### Crystals of space group P3m1 and their shear modulus, volume per atom and elastic constant C44

The shear modulus, volume per atom and elastic constant C44 of 14 crystals of space group P3m1 are given below. Each value is a calculated result. The calculations used GFN1-xTB in tblite.

```
crystal      shear modulus (GPa)  volume per atom (Å³)  C44 (GPa)
Si8Ge3Sn                   34.63                23.302       31.3
SiGe11                     33.73                24.133       27.7
Al2Ga4As3P3                31.48                22.626       23.9
Al2InP3                    30.69                23.111       27.1
AlGaIn2P4                  29.90                24.009       23.9
Al6As5P                    29.33                21.588       25.5
AlGa3SbP3                  27.26                23.358       24.7
AlIn3P4                    26.75                25.168       21.1
Si4Ge7Sn                   26.49                24.123       23.5
Ga2InBAs4                  26.45                21.559       22.8
Al2Ga4As5N                 25.00                21.338       21.7
Ge2Sn                      24.65                26.905       22.7
Ge3Sn4Pb                   16.20                30.488       14.3
In3TlAs4                   15.93                28.792       12.2
```

The shear modulus ranges from 15.93 GPa to 34.63 GPa. The low end is In3TlAs4. The high end is Si8Ge3Sn. The elastic constant C44 mostly grows with the shear modulus. A few crystals may break this pattern. Al2Ga4As3P3 and Al6As5P go against this tendency. Al2Ga4As3P3 has the higher shear modulus, 31.48 GPa against 29.33 GPa. Yet its elastic constant C44 is lower, 23.9 GPa against 25.5 GPa. The 3 crystals that contain silicon have a mean shear modulus of 31.62 GPa. The remaining crystals average 25.79 GPa.